Computed distance to the site's neighbours and change in volume per atom for point defects in crystals that contain bismuth

For 9 point defects in crystals that contain bismuth we calculated the distance to the site's neighbours and change in volume per atom with rVV10, using the unnamed code. The results are collected in the table below.

```json
[
  {"crystal": "SiBi4Te7", "crystal structure": "P-3m1", "defect": "6.25% Pb", "mean distance to neighbours (Å)": 3.250, "change in volume (%)": -0.1},
  {"crystal": "Bi2Te3", "crystal structure": "R-3m", "defect": "Ge-doped, cell of 35 atoms", "mean distance to neighbours (Å)": 3.118, "change in volume (%)": -1.4},
  {"crystal": "BiTe", "crystal structure": "P-3m1", "defect": "Cl-doped, cell of 36 atoms", "mean distance to neighbours (Å)": 3.087, "change in volume (%)": -0.2},
  {"crystal": "BiI", "crystal structure": "C2/m", "defect": "Te-doped, cell of 24 atoms", "mean distance to neighbours (Å)": 3.022, "change in volume (%)": -1.3},
  {"crystal": "Ge3Bi2Te6", "crystal structure": "Cm", "defect": "Sb-doped, cell of 33 atoms", "mean distance to neighbours (Å)": 3.008, "change in volume (%)": 0.7},
  {"crystal": "Bi4Te3Se3", "crystal structure": "Cm", "defect": "Si-doped, cell of 30 atoms", "mean distance to neighbours (Å)": 2.986, "change in volume (%)": -1.6},
  {"crystal": "GeBi2Sb2Te7", "crystal structure": "P3m1", "defect": "Hf-doped, cell of 36 atoms", "mean distance to neighbours (Å)": 2.963, "change in volume (%)": 0.3},
  {"crystal": "Pb2Bi2Te5", "crystal structure": "P-3m1", "defect": "12.5% Ga", "mean distance to neighbours (Å)": 2.756, "change in volume (%)": -1.0},
  {"crystal": "Bi2S2O", "crystal structure": "P4/nmm", "defect": "12.5% Te", "mean distance to neighbours (Å)": 3.058, "change in volume (%)": 5.3}
]
```

No clear relationship between the distance to the site's neighbours and the change in volume per atom is apparent in this table. SiBi4Te7 with 6.25% Pb shows the largest distance to the site's neighbours (3.250 Å) and Pb2Bi2Te5 with 12.5% Ga the smallest (2.756 Å).